A table of electron affinity and band gap for films with (11-20) faces

The table below lists the electron affinity and band gap of 18 films with (11-20) faces, all calculated with PBE in GPAW 26.7.0.

```
crystal	crystal structure	film	electron affinity (eV)	band gap (eV)
CsNaF2(11-20)	R-3m	3.8 Å	1.0	4.68
LiCl(11-20)	wurtzite	7.9 Å	1.7	5.87
SrMgTeSe(11-20)	R3m	4.3 Å	2.6	2.11
ZrSiC2(11-20)	P6_3mc	8.3 Å	2.7	0.97
SrZn2As2(11-20)	P-3m1	4.3 Å	2.9	1.33
Li3P(11-20)	P6_3/mmc	8.5 Å	3.0	0.92
Sc2AlInN4(11-20)	P3m1	5.2 Å	3.2	1.18
SiGe(11-20)	P-3m1	7.9 Å, H-capped	3.3	1.43
MgCd3Te2Se2(11-20)	P3m1	4.5 Å	3.5	2.33
SiGe5(11-20)	P3m1	8.1 Å, H-capped	3.5	1.04
Si3Sn(11-20)	R3m	8.1 Å, H-capped	3.5	1.18
AlGaSbAs(11-20)	P3m1	4.2 Å	3.7	1.65
MgSnTeC(11-20)	R3m	3.9 Å	3.7	1.16
AgBiS2(11-20)	R-3m	8.1 Å	3.8	1.00
LiGaAsI(11-20)	R3m	6.2 Å	4.1	0.91
InAuTe2(11-20)	P3m1	9.3 Å	4.2	0.91
AlGaBiAs(11-20)	R3m	10.8 Å	4.2	0.27
GaAlP2(11-20)	R3m	5.8 Å	5.0	0.52
```

On the whole, a larger band gap goes with a smaller electron affinity in this table. Compared with ZrSiC2(11-20), AlGaSbAs(11-20) has the larger band gap (1.65 eV against 0.97 eV). Even so, its electron affinity is larger: 3.7 eV against 2.7 eV.